Listed below are the elastic constant C12 and density of 14 crystals that contain lead, as calculated with PET-MAD-S 1.6 using UPET.

```
crystal             structure  C12 (GPa)  density (g/cm³)
MoPb2                  P6_222         52            12.77
Pb2BrN                   R-3m         45             8.78
PbTiO3       cubic perovskite        117             8.27
GeSnPb2C2                P3m1         48             8.07
HgSnPb2Te4             P4/mmm         40             7.82
HgPb3S4                  R-3m        100             7.80
Pb4TeSe3                  R3m         13             7.78
SnPb5TeSe5               P3m1         26             7.69
CdPbSe2                  R-3m         44             7.61
GeSnPb4                  P3m1         29             7.58
Mg3PbTe2Se2               R3m         32             5.64
Li2PbF6                  P321         34             5.22
Ag4PbP10                  R3m         34             4.91
Li4PbSe2I2             P4/mmm         22             4.29
```

Where the elastic constant C12 is higher, the density is mostly higher too. Counter to this tendency, the density of Ag4PbP10 (4.91 g/cm³) is lower than that of Pb4TeSe3 (7.78 g/cm³), even though the elastic constant C12 of Ag4PbP10 is higher (34 GPa vs 13 GPa). The elastic constant C12 is highest for PbTiO3 (117 GPa) and lowest for Pb4TeSe3 (13 GPa).